The table below lists mean nearest-neighbour distance and surface energy for 8 films that contain germanium, calculated with PET-OMat-S in UPET 0.3.1.

| crystal | crystal structure | film | mean nearest-neighbour distance (Å) | surface energy (J/m²) |
|---|---|---|---|---|
| Ge2TeSe(010) | Cm | 6.1 Å | 2.5821 | 0.350 |
| Ni2SiGe(110) | Pmm2 | 6.8 Å | 2.3535 | 0.790 |
| HfGe2(001) | Cmcm | 9.4 Å | 2.6612 | 1.169 |
| Mn2SiGe(100) | P2_1 | 13.9 Å | 2.3860 | 1.447 |
| FeCo2Ge(110) | Heusler | 8.0 Å | 2.4284 | 1.569 |
| NiRuSiGe(100) | P2_1 | 13.9 Å | 2.3705 | 1.749 |
| W2MoSi4Ge2(010) | C2/m | 9.1 Å | 2.5656 | 1.802 |
| MoSiGe(100) | Pmn2_1 | 5.1 Å | 2.5221 | 1.861 |

Mean nearest-neighbour distance ranges from 2.3535 Å for Ni2SiGe(110) to 2.6612 Å for HfGe2(001). Surface energy and mean nearest-neighbour distance show no clear relation in this table.